Below are 8 crystals of two elements. The columns give their densities. These values come from PBEsol0 calculations in VASP. The mean atomic mass is a property of the formula. The calculations do not produce it.

```
crystal    structure  density (g/cm³)  mean atomic mass (u)
GaP      zinc blende              4.2                    50
MoP          WC type              7.6                    63
ZnSe     zinc blende              5.4                    72
AgBr       rock salt              6.7                    94
CdSe     zinc blende              5.7                    96
HgS          WC type             10.3                   116
HgS      zinc blende              7.7                   116
PbS        rock salt              7.7                   120
```

The highest density belongs to HgS (WC type), with 10.3 g/cm³. The lowest belongs to GaP, with 4.2 g/cm³. Crystals with a higher mean atomic mass mostly have a higher density as well. This is a tendency, not a strict rule. Compare CdSe with MoP. The mean atomic mass is higher for CdSe, at 96 u against 63 u. The density of CdSe, 5.7 g/cm³, is nevertheless lower than that of MoP, 7.6 g/cm³. Compare CdSe with MoP. Each atom of CdSe occupies 28.02 Å³. Each atom of MoP occupies 13.78 Å³. This difference more than makes up for the heavier atoms of CdSe. It is the reason CdSe is less dense. The 3 crystals that contain sulfur have a mean density of 8.6 g/cm³. The remaining crystals average 5.9 g/cm³.